Crystals of space group C2/m: mean nearest-neighbour distance and formation energy

Here are 14 crystals of space group C2/m with their mean nearest-neighbour distance and formation energy. Every value comes from a PBE calculation in Quantum ESPRESSO.

<table>
<tr><th>crystal</th><th>mean nearest-neighbour distance (Å)</th><th>formation energy (eV/atom)</th></tr>
<tr><td>Zr5HfN6</td><td>2.273</td><td>-1.763</td></tr>
<tr><td>Sr4NbSbO8</td><td>2.186</td><td>-2.471</td></tr>
<tr><td>Al6Cu2Rh</td><td>2.506</td><td>-0.271</td></tr>
<tr><td>ZrTiN2</td><td>2.171</td><td>-1.707</td></tr>
<tr><td>Ni4ReMo</td><td>2.537</td><td>-0.055</td></tr>
<tr><td>CoNi4Si10</td><td>2.330</td><td>-0.381</td></tr>
<tr><td>YAl3O6</td><td>1.847</td><td>-3.031</td></tr>
<tr><td>CaV2O6</td><td>1.789</td><td>-2.635</td></tr>
<tr><td>LaScCu2O4</td><td>1.936</td><td>-2.286</td></tr>
<tr><td>Zr2Hf4NbN7</td><td>2.235</td><td>-1.644</td></tr>
<tr><td>Pb5Te2Se3</td><td>3.129</td><td>-0.498</td></tr>
<tr><td>Ti4CN</td><td>2.075</td><td>-0.995</td></tr>
<tr><td>Ti4CN3</td><td>2.123</td><td>-1.555</td></tr>
<tr><td>MgZnO2</td><td>2.134</td><td>-1.983</td></tr>
</table>

Pb5Te2Se3 has the largest mean nearest-neighbour distance in the table, 3.129 Å, while CaV2O6 has the smallest, 1.789 Å. Crystals with a larger mean nearest-neighbour distance tend to have a higher formation energy as well, though not in every case. Zr5HfN6 breaks this: its mean nearest-neighbour distance is larger than that of Ti4CN, 2.273 Å against 2.075 Å, yet its formation energy is lower, -1.763 eV/atom against -0.995 eV/atom. Sr4NbSbO8 and Ti4CN3 likewise go against the tendency. Although Sr4NbSbO8 has a larger mean nearest-neighbour distance than Ti4CN3 (2.186 Å and 2.123 Å), the formation energy of Sr4NbSbO8 is lower (-2.471 eV/atom and -1.555 eV/atom).